**Minimum direct gaps of crystals of space group P3m1**

For 15 crystals of space group P3m1, the minimum direct gaps were calculated with PBE using GPAW. The results are collected in the following table. All calculations used structures that had previously been relaxed with rev-vdW-DF2. The mean atomic mass is obtained from the formula of each compound and is therefore not an outcome of the calculations.

| crystal | minimum direct gap (eV) | mean atomic mass (u) |
|---|---|---|
| W4Te7Se | 0.66 | 142 |
| HgPbS2 | 0.97 | 118 |
| WMoTe3S | 0.77 | 116 |
| ScGeSb3Te7 | 0.45 | 115 |
| WMo3Te5Se3 | 0.59 | 112 |
| WMoTe2SeS | 0.70 | 108 |
| W2Mo2TeSe7 | 0.86 | 103 |
| WMoSe3S | 0.94 | 91 |
| ZnPbS2 | 1.56 | 84 |
| Zr3Hf2Se3S7 | 0.97 | 73 |
| Sn2SeS3 | 1.14 | 69 |
| Zr2SeS3 | 1.01 | 60 |
| B2SeC | 3.30 | 28 |
| B2CS | 3.76 | 16 |
| B2CO | 2.28 | 12 |

The minimum direct gap ranges from 0.45 eV for ScGeSb3Te7 to 3.76 eV for B2CS. Ordering the crystals by mean atomic mass shows that the minimum direct gap mostly runs the other way. Those with a higher mean atomic mass usually have a smaller minimum direct gap. The trend does not hold for all pairs. The mean atomic mass of HgPbS2 is higher than that of WMoTe2SeS (118 u against 108 u), but its minimum direct gap is larger (0.97 eV against 0.70 eV). The 3 crystals that contain boron have a mean minimum direct gap of 3.11 eV, compared with 0.89 eV for the remaining ones.